Calculated substitution energy, change in volume per atom, maximum gap near the Fermi level and distance to the site's neighbours of indium-doped crystals

For 9 indium-doped crystals, the substitution energy, change in volume per atom, maximum gap near the Fermi level and distance to the site's neighbours were calculated with PBE in VASP, and the results are collected in the following table.

| crystal | crystal structure | defect | substitution energy (eV) | change in volume (%) | max. gap near the Fermi level (eV) | mean distance to neighbours (Å) |
|---|---|---|---|---|---|---|
| ZrHfSi2O8 | I-4m2 | In-doped, cell of 48 atoms | 7.9 | 3.106 | 4.4 | 1.991 |
| LiSi2N3 | Cmc2_1 | In-doped, cell of 36 atoms | 5.8 | 4.008 | 4.2 | 2.081 |
| AlN | zinc blende | In-doped, cell of 54 atoms | 3.6 | 1.615 | 3.2 | 2.109 |
| SiC | Imm2 | In-doped, cell of 30 atoms | 2.2 | 2.386 | 0.3 | 2.238 |
| Si4Ge | Imma | In-doped, cell of 30 atoms | 1.3 | 1.644 | 0.3 | 2.556 |
| MgZnO2 | Ama2 | In-doped, cell of 32 atoms | 1.1 | 2.657 | 1.5 | 2.128 |
| GaAlP2 | P-4m2 | In-doped, cell of 32 atoms | 0.9 | 1.500 | 1.6 | 2.533 |
| CdSO4 | Pmn2_1 | In-doped, cell of 24 atoms | 0.8 | 2.522 | 1.8 | 2.455 |
| GaAlAs2 | R3m | In-doped, cell of 28 atoms | 0.3 | 1.546 | 0.7 | 2.638 |

At one end of the range lies In-doped ZrHfSi2O8, with a substitution energy of 7.9 eV, and at the other end lies In-doped GaAlAs2, with a substitution energy of 0.3 eV. Crystals with a larger distance to the site's neighbours tend to have a lower substitution energy.

Comparison of In-doped Si4Ge with In-doped CdSO4 shows a departure from this pattern. The distance to the site's neighbours of In-doped Si4Ge is larger (2.556 Å compared with 2.455 Å), whereas its substitution energy is higher (1.3 eV compared with 0.8 eV). The 4 crystals that contain silicon have a mean substitution energy of 4.3 eV, while the mean for the remaining crystals is 1.3 eV.